This table lists the maximum gap near the Fermi level and maximum atomic spin moment of 14 point defects in crystals that contain nitrogen, calculated with PBEsol in CP2K.

| crystal | crystal structure | defect | max. gap near the Fermi level (eV) | max. spin moment of an atom (μB) |
|---|---|---|---|---|
| ZnN2O6 | Pa-3 | Al-doped, cell of 36 atoms | 3.0 | 0.09 |
| LiH2N | I-4 | N vacancy, cell of 31 atoms | 2.7 | 0.23 |
| YScAl4N6 | Cm | Al vacancy (site 2 of 2), cell of 35 atoms | 2.0 | 0.73 |
| AgCSN | C2/c | Sb-doped, cell of 32 atoms | 1.7 | 0.51 |
| Hf3Si3N8 | R3 | In-doped, cell of 28 atoms | 1.6 | 0.53 |
| ZrHfN2Cl2 | – | In-doped, sheet, cell of 24 atoms | 1.5 | 0.66 |
| Al2GaN3 | P3m1 | Al vacancy (site 4 of 4), cell of 47 atoms | 1.5 | 0.69 |
| ScAl2GaN4 | Pm | N vacancy (next to 1 Al, 1 Ga and 2 Sc), cell of 31 atoms | 1.3 | 0.30 |
| Sr2IN | R-3m | C-doped, cell of 28 atoms | 1.2 | 0.78 |
| LaBN2 | P-1 | C-doped, cell of 24 atoms | 1.1 | 0.64 |
| B3P2N | Cmc2_1 | O-doped, cell of 48 atoms | 1.1 | 0.63 |
| Hf3N4 | I-43d | 16.7% Mn | 0.4 | 2.74 |
| Li3N | P6/mmm | Mn-doped, +1% biaxial strain in the (0001) plane, cell of 32 atoms | 0.4 | 3.75 |
| Li2MnN2 | P-3m1 | O-doped, cell of 45 atoms | 0.3 | 2.82 |

The largest maximum gap near the Fermi level in the table belongs to Al-doped ZnN2O6, at 3.0 eV, and the smallest maximum gap near the Fermi level belongs to O-doped Li2MnN2, at 0.3 eV. Crystals with a larger maximum atomic spin moment tend to have a smaller maximum gap near the Fermi level. Compare the Al vacancy in YScAl4N6 with the N vacancy in ScAl2GaN4. Although the maximum atomic spin moment of the Al vacancy in YScAl4N6 is larger (0.73 μB against 0.30 μB), its maximum gap near the Fermi level is larger, at 2.0 eV against 1.3 eV.